Longitudinal speed of sound and transverse speed of sound of crystals that contain copper

Calculated longitudinal speed of sound and transverse speed of sound for 11 crystals that contain copper (LDA, CP2K 2026.2).

```
crystal       structure  longitudinal speed of sound (km/s)  transverse speed of sound (km/s)
Al2CuAgTe4        I-42m                               3.996                               2.0
Al3Cu              C2/m                               6.138                               3.1
ScInCu2O4          C2/m                               5.997                               2.7
InCuSeS              Cc                               4.480                               2.2
In2CuBiSe2        I-4m2                               3.432                               1.6
CuInS2            P-4m2                               4.920                               2.4
Cu2HgSiTe4         Ama2                               3.692                               1.9
AlGaCuAgTe4         I-4                               3.861                               2.0
CuO           rock salt                               6.276                               2.6
Al3Cu        Cu3Au type                               6.133                               3.1
CuTe          rock salt                               4.028                               1.9
```

Mean transverse speed of sound: 1.9 km/s for the 4 crystals that contain tellurium, 2.5 km/s for the rest. In crystals whose transverse speed of sound is higher, the longitudinal speed of sound is mostly higher. AlGaCuAgTe4 goes against this: its transverse speed of sound is higher than that of CuTe (2.0 km/s against 1.9 km/s), yet its longitudinal speed of sound of 3.861 km/s is lower than the 4.028 km/s of CuTe.